This section collects Poisson's ratio, shear modulus and volume per atom for 12 crystals of two elements. The values are results of rev-vdW-DF2 calculations carried out with VASP.

| crystal | structure | Poisson's ratio | shear modulus (GPa) | volume per atom (Å³) |
|---|---|---|---|---|
| WO3 | ReO3 type | 0.28 | 125.70 | 13.977 |
| InN | rock salt | 0.25 | 98.81 | 12.834 |
| NiPt3 | Cu3Au type | 0.34 | 87.07 | 14.334 |
| PdO2 | CdI2 type | 0.24 | 46.37 | 11.414 |
| MgSe2 | Pa-3 | 0.26 | 31.16 | 22.517 |
| GeSe | R3m | 0.22 | 28.89 | 23.102 |
| HfTe2 | Pa-3 | 0.33 | 27.15 | 29.450 |
| ZrSe2 | CdI2 type | 0.21 | 24.20 | 25.129 |
| TiS2 | P6_3mc | 0.26 | 22.83 | 19.204 |
| CuTe | Pmmn | 0.27 | 15.94 | 22.673 |
| MgCl2 | CdI2 type | 0.26 | 13.16 | 22.065 |
| TlI | rock salt | 0.32 | 6.72 | 42.583 |

The volume per atom ranges from 11.414 Å³ for PdO2 to 42.583 Å³ for TlI. The shear modulus and the volume per atom tend to move in opposite directions: a higher shear modulus usually comes with a smaller volume per atom.

An exception is found in HfTe2 and MgCl2. The shear modulus is 27.15 GPa for HfTe2 and 13.16 GPa for MgCl2, so HfTe2 has the higher shear modulus, while its volume per atom, 29.450 Å³, is larger than that of MgCl2, 22.065 Å³. A further exception appears for GeSe and TiS2. Here GeSe has a higher shear modulus, 28.89 GPa compared with 22.83 GPa, but a volume per atom that is larger, 23.102 Å³ compared with 19.204 Å³.